For 8 crystals with the Heusler structure that contain palladium, I calculated the lattice parameter a, Fermi velocity and formation energy with LDA, using VASP. The values are collected below.

| crystal | a (Å) | mean Fermi velocity (×10⁵ m/s) | formation energy (eV/atom) |
|---|---|---|---|
| LiAl2Pd | 6.00 | 10.8 | -0.6925 |
| Al2AuPd | 6.16 | 12.5 | -0.6320 |
| LiGa2Pd | 6.02 | 10.9 | -0.5739 |
| LiIn2Pd | 6.44 | 10.7 | -0.5250 |
| InAuPd2 | 6.34 | 9.2 | -0.4205 |
| CuPd2Sn | 6.18 | 9.3 | -0.4114 |
| Ni2PdSn | 5.96 | 6.0 | -0.2789 |
| Mn2AuPd | 6.14 | 4.9 | 0.2340 |

- I see no clear relation between the lattice parameter a and the Fermi velocity in this table.
- Ni2PdSn shows the smallest lattice parameter a (5.96 Å), and LiIn2Pd the largest (6.44 Å).
- For LiAl2Pd 6.00 Å, LiGa2Pd 6.02 Å, LiIn2Pd 6.44 Å, with one element exchanged down the periodic table, the lattice parameter a increases monotonically.